## Table of volume per atom and bulk modulus for crystals of space group P6_3/mmc

All entries in the table come from r2SCAN calculations in the unnamed code and give the volume per atom and bulk modulus of 11 crystals of space group P6_3/mmc.

| crystal | volume per atom (Å³) | bulk modulus (GPa) |
|---|---|---|
| Yb | 35.4 | 19 |
| Hg | 27.5 | 15 |
| SrO | 20.3 | 75 |
| Si | 20.2 | 97 |
| Ag | 17.3 | 104 |
| Pd | 14.9 | 183 |
| Ir | 14.2 | 374 |
| Rh | 13.8 | 281 |
| Cu | 11.4 | 162 |
| MgO | 11.0 | 137 |
| AlN | 9.7 | 222 |

The bulk modulus is usually lower where the volume per atom is larger. Compared with MgO, Ir has a larger volume per atom (14.2 Å³ versus 11.0 Å³) and yet a higher bulk modulus (374 GPa versus 137 GPa). Of all entries, Ir has the highest bulk modulus, at 374 GPa, and Hg the lowest bulk modulus, at 15 GPa.